This table holds calculated gap between filled and empty levels and maximum atomic spin moment for 8 point defects in crystals that contain sulfur. The method is r2SCAN, and the program is the unnamed code. Structural relaxation used a different method, r2SCAN+rVV10.

```
crystal     crystal structure                                             defect  gap between filled and empty levels (eV)  max. spin moment of an atom (μB)
HfS2                CdI2 type                         Fe-doped, cell of 27 atoms                                     0.000                              3.51
Mo4Te4Se3S               P3m1  Mo-on-Se antisite (site 3 of 3), cell of 48 atoms                                     0.000                              1.44
ZrS2                CdI2 type                          W-doped, cell of 27 atoms                                     0.000                              1.11
PdSeS                  P2_1/c                          N-doped, cell of 24 atoms                                     0.034                              0.34
CrSBr                    Pmmn                       Cr vacancy, cell of 35 atoms                                     0.167                              2.78
PdGeS3                   C2/m                         Bi-doped, cell of 30 atoms                                     0.261                              0.26
Ge3SnSe3S                  Pm                         Ga-doped, cell of 32 atoms                                     0.381                              0.19
SnS2                   P6_3mc                         Au-doped, cell of 54 atoms                                     0.400                              0.26
```

As gap between filled and empty levels rises, maximum atomic spin moment mostly falls. Compare the Cr vacancy in CrSBr with W-doped ZrS2. With 0.167 eV, the Cr vacancy in CrSBr has the larger gap between filled and empty levels (against 0.000 eV), yet its maximum atomic spin moment of 2.78 μB is larger than the 1.11 μB of W-doped ZrS2.